Crystals of three elements, calculated formation energy, density of states near the Fermi level and volume per atom

Calculations with PBE in VASP 6.6.1 gave the formation energy, density of states near the Fermi level and volume per atom of 8 crystals of three elements, which are listed here. The mean atomic mass in the table is taken from the chemical formula, not from the calculations.

| crystal | formation energy (eV/atom) | DOS within 0.2 eV of the Fermi level (states/eV per atom) | volume per atom (Å³) | mean atomic mass (u) |
|---|---|---|---|---|
| Li2PdH2 (I4/mmm) | -0.4347 | 0.085 | 10.014 | 24 |
| Hf4MoN5 (R-3m) | -1.4286 | 0.412 | 11.373 | 88 |
| NbMoO4 (I-4m2) | -2.1099 | 0.304 | 13.168 | 42 |
| Be4CdAu3 (R3) | -0.0198 | 0.209 | 13.506 | 92 |
| TaCrCo (P3m1) | 0.1832 | 0.880 | 13.951 | 97 |
| Sc2Si2B (I4/mmm) | -0.0805 | 0.563 | 18.326 | 31 |
| YPt2Sb2 (I4/mmm) | -0.5561 | 0.357 | 23.239 | 145 |
| Ag3Hg3Sn2 (Pmm2) | 0.0890 | 0.407 | 23.245 | 145 |

Crystals with a larger volume per atom tend to have a higher mean atomic mass. The tendency does not hold for Sc2Si2B and Hf4MoN5. The volume per atom of Sc2Si2B is larger, 18.326 Å³ against 11.373 Å³, but its mean atomic mass, 31 u, is lower than that of Hf4MoN5, 88 u. At 23.245 Å³, the volume per atom of Ag3Hg3Sn2 is the largest in the set. That of Li2PdH2, 10.014 Å³, is the smallest.